Minimum direct gap and formation energy of crystals of three elements

The 11 crystals of three elements in this table are compared by minimum direct gap and formation energy. The calculations used LDA and were run in SIESTA.

| crystal | structure | minimum direct gap (eV) | formation energy (eV/atom) |
|---|---|---|---|
| SiGe2C3 | P3m1 | 2.28 | 0.282 |
| MgZn2S3 | Cc | 2.71 | -1.042 |
| LiZnN | half-Heusler | 0.98 | -0.690 |
| Mg2PbI6 | R3m | 2.78 | -1.390 |
| Cd4HgTe5 | Imm2 | 0.43 | -0.196 |
| ZnBeS2 | P-6m2 | 1.80 | -0.695 |
| Al4As3P | Cm | 1.76 | -0.521 |
| SnPbF4 | P4/nmm | 3.31 | -2.572 |
| AlGaO3 | R-3 | 4.38 | -2.943 |
| ZnBe3O4 | Pm | 3.89 | -2.650 |
| SrMgS2 | P4/mmm | 1.56 | -1.897 |

No crystal in the table exceeds the formation energy of SiGe2C3, which is 0.282 eV/atom, and none falls below that of AlGaO3, which is -2.943 eV/atom. In most of the table, where the formation energy is higher, the minimum direct gap is smaller. Compare SiGe2C3 (formation energy 0.282 eV/atom, minimum direct gap 2.28 eV) with LiZnN (formation energy -0.690 eV/atom, minimum direct gap 0.98 eV). The formation energy is higher for SiGe2C3, but the minimum direct gap is larger, contrary to the tendency.